## Calculated minimum direct gaps of crystals that contain oxygen

The table lists minimum direct gaps for 9 crystals that contain oxygen, calculated with HSEsol in VASP 6.6.1. The geometries were taken from a previous relaxation with PBEsol. The mean atomic mass follows directly from the composition and is not a calculation result.

| crystal | structure | minimum direct gap (eV) | mean atomic mass (u) |
|---|---|---|---|
| NbVO5 | Cm | 3.384 | 32.0 |
| LaNbSi2O8 | I-4m2 | 3.993 | 34.7 |
| GeO2 | Pbcn | 3.755 | 34.9 |
| La2ScAlO6 | P4/mmm | 4.284 | 44.6 |
| SrZrO3 | Pnma | 5.352 | 45.4 |
| BaSrZrTiO6 | Pmm2 | 4.003 | 46.0 |
| Sr2ZrSnO6 | Amm2 | 4.686 | 48.1 |
| Ca2Ta2O7 | Fd-3m | 3.633 | 50.4 |
| SnPbO3 | P4mm | 3.865 | 74.8 |

Sorting the entries by mean atomic mass does not produce any clear trend in minimum direct gap. The results do not address whether each crystal can be made. Not all of them have been made, and some exist only on paper.